# Table of ionisation energy, band gap and mean nearest-neighbour distance for films with (001) faces

Calculated values of ionisation energy, band gap and mean nearest-neighbour distance are given below for 7 films with (001) faces. All calculations were performed with r2SCAN in the unnamed plane-wave code.

| crystal | crystal structure | film | ionisation energy (eV) | band gap (eV) | mean nearest-neighbour distance (Å) |
|---|---|---|---|---|---|
| NaSb(001) | P2_1/c | 16.4 Å | 3.524 | 1.0 | 3.038 |
| BaO2(001) | I4/mmm | 3.4 Å | 4.452 | 3.2 | 1.933 |
| RuS2(001) | Pnnm | 9.0 Å | 4.976 | 0.1 | 2.218 |
| RuP4(001) | P-1 | 11.6 Å | 5.135 | 0.4 | 2.216 |
| SiO2(001) | rutile | 16.2 Å | 6.901 | 3.4 | 1.722 |
| ThGeO4(001) | I4_1/a | 14.3 Å | 7.037 | 4.5 | 1.865 |
| Nb2Cu3O8(001) | P-1 | 11.5 Å | 7.553 | 0.8 | 1.881 |

In general, the ionisation energy is lower where the mean nearest-neighbour distance is larger. One exception is given by Nb2Cu3O8(001) and SiO2(001), with values of mean nearest-neighbour distance of 1.881 Å and 1.722 Å and values of ionisation energy of 7.553 eV and 6.901 eV. Here the crystal with the larger mean nearest-neighbour distance, Nb2Cu3O8(001), has the higher ionisation energy. At the top of the range in ionisation energy stands Nb2Cu3O8(001) with 7.553 eV. At the bottom stands NaSb(001) with 3.524 eV.